The table lists mean nearest-neighbour distance, minimum direct gap and lattice parameter c for 8 crystals of space group R-3m that contain sulfur. All values were calculated with rSCAN in VASP.

```
crystal,mean nearest-neighbour distance (Å),minimum direct gap (eV),c (Å)
CaGeS2,2.775,1.89,19.3709
HgPbS2,2.837,1.12,19.6455
CaSnS2,2.870,1.53,20.1972
CaPbS2,2.889,2.13,20.4029
RbBiS2,2.975,2.06,23.1000
BaCaS2,2.982,2.87,21.1508
KLaS2,2.997,3.25,21.9212
Pb2SeS,3.010,0.64,20.9791
```

For RbBiS2, the lattice parameter c is 23.1000 Å. No other crystal in the table reaches this value. At the other end, CaGeS2 has the smallest lattice parameter c, 19.3709 Å. As a rule, the lattice parameter c is larger in crystals whose mean nearest-neighbour distance is larger. Pb2SeS and RbBiS2 are an example of an exception. Although the mean nearest-neighbour distance of Pb2SeS is larger, at 3.010 Å against 2.975 Å, its lattice parameter c is smaller, at 20.9791 Å against 23.1000 Å. The mean lattice parameter c is 20.2804 Å for the 4 crystals that contain calcium and 21.4114 Å for all others.